**Films that contain phosphorus: electron affinity and minimum direct gap**

For 6 films that contain phosphorus, the table gives the electron affinity and minimum direct gap. These are calculated values, obtained with r2SCAN+rVV10 in the unnamed code. Be aware that the structures were not relaxed with the same method. The relaxation was done earlier with r2SCAN.

```
crystal            crystal structure    film  electron affinity (eV)  minimum direct gap (eV)
Al2Ga2AsP3(010)                   Cm   7.9 Å                    4.19                     1.85
AlInP2(11-20)                    R3m   9.9 Å                    4.30                     1.61
In5Sb2AsP2(11-20)                R3m   8.7 Å                    3.93                     1.16
GaIn3P4(010)                      Cm   6.1 Å                    4.63                     1.06
In3P2N(11-20)                   P3m1   7.9 Å                    4.49                     1.02
CdPbAsP(010)                      Cc  12.9 Å                    4.74                     0.39
```

Of all entries, Al2Ga2AsP3(010) has the largest minimum direct gap (1.85 eV) and CdPbAsP(010) has the smallest minimum direct gap (0.39 eV). By and large, the electron affinity and the minimum direct gap move in opposite directions here: where the electron affinity is larger, the minimum direct gap is usually smaller. There are exceptions, Al2Ga2AsP3(010) among them. Its electron affinity (4.19 eV) is larger than that of In5Sb2AsP2(11-20) (3.93 eV), while its minimum direct gap (1.85 eV) is larger than that of In5Sb2AsP2(11-20) (1.16 eV).